This table gives the density of states near the Fermi level and work function of 6 films with (11-20) faces that contain cadmium, as obtained from r2SCAN calculations carried out in VASP.

| crystal | crystal structure | film | DOS within 0.2 eV of the Fermi level (states/eV per atom) | work function (eV) |
|---|---|---|---|---|
| Cd3SeS2(11-20) | P-3m1 | 5.8 Å | 0.25 | 4.99 |
| ThCd2(11-20) | P6/mmm | 7.5 Å | 1.11 | 4.01 |
| Cd2SeS(11-20) | R-3m | 5.9 Å | 0.27 | 5.03 |
| CdSnAs2(11-20) | R-3m | 6.0 Å | 0.79 | 4.59 |
| Cd4TeS3(11-20) | R-3m | 9.7 Å | 0.14 | 5.01 |
| CdSn2As2(11-20) | R-3m | 4.0 Å | 0.42 | 4.48 |

The density of states near the Fermi level ranges from 0.14 states/eV per atom for Cd4TeS3(11-20) to 1.11 states/eV per atom for ThCd2(11-20). Looking down the table, one sees that the density of states near the Fermi level mostly runs opposite to the work function: crystals with a larger work function usually have a lower density of states near the Fermi level. A comparison of Cd2SeS(11-20) with Cd3SeS2(11-20) runs against this tendency: Cd2SeS(11-20) has a larger work function (5.03 eV against 4.99 eV), and yet its density of states near the Fermi level, 0.27 states/eV per atom, is higher than the 0.25 states/eV per atom of Cd3SeS2(11-20). The mean density of states near the Fermi level is 0.22 states/eV per atom for the 3 crystals that contain sulfur and 0.77 states/eV per atom for all other entries.